## Results for crystals that contain hafnium: elastic constant C33 and Debye temperature

The table lists elastic constant C33 and Debye temperature for 9 crystals that contain hafnium. We compute all values with MACE-MPA-0 in MACE.

<table>
<tr><th>crystal</th><th>C33 (GPa)</th><th>elastic Debye temperature (K)</th></tr>
<tr><td>HfAlWC (R3m)</td><td>330</td><td>354</td></tr>
<tr><td>HfTa2C3 (I4/mmm)</td><td>714</td><td>596</td></tr>
<tr><td>Ba3Zr2HfO9 (P4/mmm)</td><td>290</td><td>488</td></tr>
<tr><td>HfTaC2 (P4/nmm)</td><td>690</td><td>596</td></tr>
<tr><td>ZrHfTiSe6 (P3m1)</td><td>125</td><td>288</td></tr>
<tr><td>ScHf4N5 (I4/m)</td><td>509</td><td>521</td></tr>
<tr><td>HfTaSiC (P4/mmm)</td><td>331</td><td>413</td></tr>
<tr><td>HfVC (P3m1)</td><td>297</td><td>354</td></tr>
<tr><td>HfTiWC (R3m)</td><td>266</td><td>286</td></tr>
</table>

Averaged over the 3 crystals that contain tantalum, the Debye temperature is 535 K, against 382 K for the rest. The table shows the Debye temperature mostly following the elastic constant C33: higher elastic constant C33, higher Debye temperature. HfAlWC and Ba3Zr2HfO9 do not fit the tendency. With the higher elastic constant C33 (330 GPa against 290 GPa), HfAlWC still has the lower Debye temperature (354 K against 488 K).